**A table of electron affinity, ionisation energy and minimum direct gap for films with (100) faces that contain oxygen**

This table brings together 9 films with (100) faces that contain oxygen and their electron affinity, ionisation energy and minimum direct gap. The numbers come from PBEsol calculations run in Quantum ESPRESSO. All calculations start from crystal structures relaxed with PBE.

| crystal | crystal structure | film | electron affinity (eV) | ionisation energy (eV) | minimum direct gap (eV) |
|---|---|---|---|---|---|
| TiGeO4(100) | Cmmm | 16.2 Å | 6.4 | 7.5 | 1.154 |
| LaNbSi2O8(100) | I-4m2 | 10.4 Å | 4.6 | 6.9 | 2.444 |
| YTaO4(100) | I-4m2 | 8.0 Å | 3.1 | 6.6 | 3.933 |
| Si3GeO8(100) | Cmmm | 9.1 Å | 4.9 | 7.8 | 2.868 |
| Si3Se2O4(100) | – | 8 Å, Se at the surface | 2.4 | 5.8 | 3.584 |
| Nb2O5(100) | C2/m | 12.9 Å | 4.3 | 5.9 | 2.366 |
| Zr2Ti2SO7(100) | – | 8 Å, S at the surface | 4.6 | 7.3 | 2.719 |
| ZrHfTi2O8(100) | I-4m2 | 3.4 Å | 3.8 | 7.1 | 3.305 |
| SiO2(100) | I4_1/amd | 7.1 Å | 2.9 | 7.2 | 4.492 |

The electron affinity and the minimum direct gap mostly pull in opposite directions here: a larger electron affinity usually comes with a smaller minimum direct gap. Si3GeO8(100) goes against this: its electron affinity is larger than that of Nb2O5(100) (4.9 eV against 4.3 eV), yet its minimum direct gap is larger (2.868 eV against 2.366 eV). The mean minimum direct gap is 2.393 eV among the 3 crystals that contain titanium, compared with 3.281 eV among the rest.